# Films that contain titanium: work function and density of states near the Fermi level

Listed here are 13 films that contain titanium together with their work function and density of states near the Fermi level, each value having been calculated at the revPBE level in SIESTA. The crystal structures used in these calculations had previously been relaxed with PBE.

```
crystal            crystal structure                     film  work function (eV)  DOS within 0.2 eV of the Fermi level (states/eV per atom)
Ti3Sn(111)                Cu3Au type                    4.8 Å               3.749                                                        2.0
TiW4(0001)                      R-3m                    4.6 Å               3.175                                                        1.3
TiCo2MoSi2(100)               Pmn2_1                    3.6 Å               4.226                                                        1.2
Zr3TiRuW2Si2(010)                  –  12 Å, Ti at the surface               2.929                                                        0.9
Ti2SiTe6(010)                   C2/m                    5.4 Å               4.573                                                        0.9
ZrTiGe2(11-20)                  R-3m                    7.6 Å               4.018                                                        0.8
TiVSi4(001)                     P2/c                    4.1 Å               3.578                                                        0.7
TiNbAl4(010)                    Amm2                    7.8 Å               3.840                                                        0.7
HfTi2C3(10-10)                 P-3m1                    8.2 Å               3.508                                                        0.6
HfTiSi2(100)                  Pmn2_1                    7.4 Å               3.434                                                        0.6
TiRuO4(010)                     Cmmm                   13.3 Å               5.737                                                        0.5
ZrTiN2(100)                     Pmmn                    4.6 Å               2.697                                                        0.5
TiAl2(010)                      Cmmm                   18.2 Å               3.876                                                        0.5
```

The work function is largest for TiRuO4(010), with 5.737 eV, and smallest for ZrTiN2(100), with 2.697 eV. Within this set, the work function does not follow the density of states near the Fermi level in any recognizable way.